This table contains calculated values of maximum gap near the Fermi level and outward shift of the neighbours for 12 indium vacancies. All calculations were done in VASP using PBEsol.

| crystal | crystal structure | defect | max. gap near the Fermi level (eV) | mean outward shift of neighbours (Å) |
|---|---|---|---|---|
| Al3InSb4 | Amm2 | In vacancy, cell of 31 atoms | 0.6 | -0.444 |
| Al3In2As5 | R3m | In vacancy (site 2 of 2), cell of 29 atoms | 0.3 | -0.395 |
| Al2In2BAs5 | Cm | In vacancy (site 2 of 2), cell of 29 atoms | 0.2 | -0.369 |
| AlInAs2 | P-4m2 | In vacancy, cell of 31 atoms | 0.5 | -0.323 |
| AlIn4P5 | Cm | In vacancy (site 4 of 4), cell of 29 atoms | 0.9 | -0.288 |
| GaInP2 | Pm | In vacancy (site 2 of 3), cell of 23 atoms | 0.6 | -0.243 |
| YSc2InN4 | I-4m2 | In vacancy, cell of 31 atoms | 0.6 | 0.108 |
| YScInN3 | P3m1 | In vacancy, cell of 23 atoms | 1.4 | 0.118 |
| Mg2AlIn3O8 | R-3m | In vacancy, cell of 27 atoms | 2.1 | 0.152 |
| ZnIn4CdO8 | F-43m | In vacancy, cell of 27 atoms | 0.9 | 0.204 |
| In3BiO6 | R3 | In vacancy (site 1 of 3), cell of 29 atoms | 0.6 | 0.231 |
| InBiO3 | R32 | In vacancy, cell of 29 atoms | 1.0 | 0.327 |

The maximum gap near the Fermi level ranges from 0.2 eV for the In vacancy in Al2In2BAs5 to 2.1 eV for the In vacancy in Mg2AlIn3O8. There is a tendency for the outward shift of the neighbours to be larger in crystals whose maximum gap near the Fermi level is larger. The trend is broken by the In vacancy in AlIn4P5 and the In vacancy in In3BiO6. With 0.9 eV, the In vacancy in AlIn4P5 has a larger maximum gap near the Fermi level than the In vacancy in In3BiO6 with 0.6 eV, but the outward shift of the neighbours of the In vacancy in AlIn4P5 (-0.288 Å) is smaller than that of the In vacancy in In3BiO6 (0.231 Å).